# Results for crystals of space group I-4m2 that contain sulfur: lattice parameter a and formation energy

I have now computed lattice parameter a and formation energy for 13 crystals of space group I-4m2 that contain sulfur with PBE, running GPAW, and the results are collected in the following table. I should add that these calculations say nothing about whether every one of these crystals can be made. Some exist only on paper.

```
crystal    a (Å)  formation energy (eV/atom)
W4BS        4.59                        0.40
GeSb2S4     5.49                       -0.16
GeBiSbS4    5.56                       -0.19
GaGeBiS4    5.46                       -0.22
GaGeSbS4    5.39                       -0.22
SnBiSbS4    5.67                       -0.25
InGeSbS4    5.48                       -0.25
GaInGeS4    5.35                       -0.32
Zn2CdSe2S   4.07                       -0.69
Zn2CdS3     3.94                       -0.76
YGeSbS4     5.49                       -0.83
YSnSbS4     5.59                       -0.89
LaAlS3      4.01                       -1.50
```

Of the crystals in the table, SnBiSbS4 has the largest lattice parameter a (5.67 Å) and Zn2CdS3 the smallest lattice parameter a (3.94 Å). In this table, the lattice parameter a and the formation energy show no clear connection. Among the crystals that contain antimony, 7 in all, the lattice parameter a averages 5.52 Å, against 4.57 Å for the others. Zn2CdSe2S and LaAlS3 have nearly the same lattice parameter a (4.07 Å and 4.01 Å), yet their formation energy differs clearly, at -0.69 eV/atom against -1.50 eV/atom.